Below, minimum direct gap, ionisation energy and electron affinity for 14 films that contain mercury. All of it was calculated in GPAW 26.7.0 at the HSE06@PBE level. Before these calculations, the structures had been relaxed with r2SCAN.

```
crystal,crystal structure,film,minimum direct gap (eV),ionisation energy (eV),electron affinity (eV)
ZnHgSeS(11-20),P3m1,4.1 Å,3.03,6.7,3.628
ZnHgS2(11-20),R3m,7.9 Å,2.34,6.6,4.232
Mg3HgSe2S2(11-20),P3m1,6.2 Å,3.01,6.5,3.526
Cd2HgSeS2(010),Cm,4.1 Å,2.59,6.3,3.757
HgSe(10-10),P3_121,13.5 Å,1.79,6.3,4.566
Mg2Cd2HgTeSe4(100),C2,9.7 Å,2.03,6.3,4.468
MgHgSe2(11-20),R3m,6.4 Å,2.23,6.2,3.950
Zn2HgTe3(11-20),P3m1,4.4 Å,2.63,5.8,3.131
MgHg2Te3(100),I-4m2,4.6 Å,2.17,5.7,3.529
MgHgTe2(11-20),R3m,6.9 Å,1.98,5.7,3.688
ZnCdHgTe3(11-20),P3m1,9.0 Å,1.85,5.6,3.741
Zn5HgTe6(010),Cm,19.5 Å,1.88,5.5,3.610
HgP4(010),P2_1/c,15.6 Å,1.09,5.2,4.187
KHgSe(001),C2/m,14.5 Å,1.55,3.7,2.265
```

The minimum direct gap spans from HgP4(010), at 1.09 eV, to ZnHgSeS(11-20), at 3.03 eV. Sort by minimum direct gap and the ionisation energy mostly climbs along, though a few crystals step out of line. Take MgHg2Te3(100) and HgSe(10-10): the minimum direct gap is larger for MgHg2Te3(100) (2.17 eV against 1.79 eV), but the ionisation energy is lower (5.7 eV against 6.3 eV). The 4 crystals that contain sulfur have a mean minimum direct gap of 2.74 eV. For the others it is 1.92 eV.